The values in the table come from HSE06@PBE calculations in GPAW 26.7.0 and give the minimum direct gap and ionisation energy of 12 films that contain selenium. Before these calculations, the crystal structures are relaxed with PBEsol.

\begin{tabular}{lrrrr}
\hline
crystal & crystal structure & film & minimum direct gap (eV) & ionisation energy (eV) \\
\hline
PdPtSe4(010) & P2\_1/c & 8.9 Å & 1.0 & 5.271 \\
GeSn2Te2Se(11-20) & P3m1 & 4.3 Å & 1.3 & 4.865 \\
SnPbSe2(110) & – & 9 Å, Sn at the surface & 1.4 & 5.187 \\
NaSbTeSe(11-20) & R3m & 8.4 Å & 1.7 & 4.743 \\
AlGaSe3(010) & Cm & 7.6 Å & 1.8 & 5.905 \\
Zn2HgTe2Se(100) & Imm2 & 8.6 Å & 1.9 & 5.687 \\
Ag2Se(100) & Cmcm & 9.2 Å & 2.2 & 6.166 \\
Zn2CdSe3(10-10) & P6\_3mc & 10.6 Å & 2.2 & 6.144 \\
GaAgSe2(110) & I-42d & 8.4 Å & 2.4 & 6.353 \\
CdSe(11-20) & wurtzite & 4.3 Å & 3.0 & 6.447 \\
CaSe(001) & rock salt & 11.8 Å & 3.3 & 5.364 \\
Zn2SeS(11-20) & R3m & 3.9 Å & 3.7 & 6.683 \\
\hline
\end{tabular}

Zn2SeS(11-20) has the largest minimum direct gap in the table, 3.7 eV, and PdPtSe4(010) has the smallest, 1.0 eV. In most cases, a crystal with a larger minimum direct gap also has a higher ionisation energy. An exception is CaSe(001): its minimum direct gap of 3.3 eV is larger than that of Ag2Se(100) (2.2 eV), while its ionisation energy of 5.364 eV is lower than that of Ag2Se(100) (6.166 eV).